## Computed band gap and density for crystals that contain zinc

Here are 9 crystals that contain zinc. Their band gap and density were calculated with revPBE+D3(BJ) in CP2K 2026.2. Mean atomic masses are from the formulas, not from the runs.

| crystal | mean atomic mass (u) | band gap (eV) | density (g/cm³) |
|---|---|---|---|
| ZnPbSe2 (R-3m) | 107.6 | 0.00 | 7.77 |
| ZnCd3Hg2Se5S (P3m1) | 102.6 | 0.00 | 6.28 |
| ZnTe (zinc blende) | 96.5 | 1.41 | 5.75 |
| ZnIn2O4 (spinel) | 51.3 | 1.25 | 6.49 |
| ZnS (wurtzite) | 48.7 | 2.35 | 4.21 |
| ZnGeN2 (R3m) | 41.5 | 0.00 | 5.92 |
| ZnO (zinc blende) | 40.7 | 0.75 | 5.58 |
| ZnGa2O4 (spinel) | 38.4 | 2.47 | 5.98 |
| ZnF2 (rutile) | 34.5 | 3.58 | 4.71 |

A larger band gap usually goes with a lower mean atomic mass. One exception is ZnTe. Its band gap is larger than that of ZnGeN2 (1.41 eV vs 0.00 eV), but its mean atomic mass is higher (96.5 u vs 41.5 u). A further case is ZnS, whose band gap of 2.35 eV is larger than the 0.75 eV of ZnO, even though its mean atomic mass of 48.7 u is higher than the 40.7 u of ZnO. The band gaps here are from revPBE+D3(BJ), which typically gives values smaller than measured.